Calculations with PBEsol in the unnamed code supply the Debye temperature and elastic constant C13 of 17 crystals of space group P4/mmm, which the following table sets side by side.

| crystal | elastic Debye temperature (K) | C13 (GPa) |
|---|---|---|
| CoRu | 575.8 | 224.5 |
| Nb2CoRu | 303.4 | 214.5 |
| AlRu2Mo3 | 470.6 | 189.8 |
| NiCu2Pt | 337.7 | 185.3 |
| Nb3Co2Cu | 341.6 | 167.9 |
| Al2NiRh | 495.3 | 161.8 |
| Mg2TaPt3 | 320.1 | 121.0 |
| Cs2TaNbO6 | 551.2 | 96.0 |
| BaSrTa2O6 | 461.4 | 95.7 |
| Ba2ZrTiO6 | 569.2 | 93.1 |
| Ba2NbFeO6 | 513.3 | 88.8 |
| RbKNb2O6 | 676.5 | 79.8 |
| Na2TaNbO6 | 641.0 | 73.7 |
| Ba2SnPbO6 | 429.9 | 65.7 |
| Ca6SiGeO2 | 504.3 | 28.0 |
| Mg2AsH | 464.7 | 18.8 |
| Cs2AuPCl6 | 201.9 | 14.9 |

This set of crystals reveals no clear connection between the Debye temperature and the elastic constant C13. The mean elastic constant C13 reaches 209.6 GPa in the 3 crystals that contain ruthenium and 92.2 GPa in the remaining crystals.